For 19 crystals of space group P6/mmm we compute the mean nearest-neighbour distance and density with LDA in VASP 6.6.1. The table gives the values. We take the mean atomic mass directly from the formula, not from the calculations.

```
crystal     mean nearest-neighbour distance (Å)  density (g/cm³)  mean atomic mass (u)
LaCu2                                     2.649             7.71                    89
BaC2                                      2.127             7.31                    54
CoSn                                      2.556             9.23                    89
LaZn5                                     2.659             7.66                    78
Zn3Tl2TeN2                                2.286             6.58                    95
WMoO6                                     1.890             5.28                    47
SrGa2                                     2.753             5.23                    76
EuGe2                                     2.710             7.73                    99
VB2                                       1.896             5.33                    24
LaPd5                                     2.709            10.62                   112
NiGe                                      2.406             8.12                    66
BaSn5                                     3.252             6.70                   122
Cs2Cd3SN2                                 2.541             4.17                    83
AlB2                                      1.934             3.24                    16
TaB2                                      1.986            12.58                    68
Rb2Zn3TeN2                                2.337             4.23                    65
Hf                                        2.879            14.37                   178
Ti                                        2.634             5.03                    48
LaPt5                                     2.741            17.12                   186
```

BaSn5 has the largest mean nearest-neighbour distance in the table (3.252 Å), and WMoO6 has the smallest mean nearest-neighbour distance (1.890 Å). Sorting by mean nearest-neighbour distance, we find that the mean atomic mass mostly rises along with it. SrGa2 departs from this tendency. Its mean nearest-neighbour distance is larger than that of Zn3Tl2TeN2 (2.753 Å against 2.286 Å), but its mean atomic mass is lower (76 u against 95 u). EuGe2 and LaPt5 have nearly the same mean nearest-neighbour distance (2.710 Å and 2.741 Å), but clearly different values of the mean atomic mass (99 u and 186 u). With LDA, the volumes usually come out slightly small and the densities correspondingly slightly high.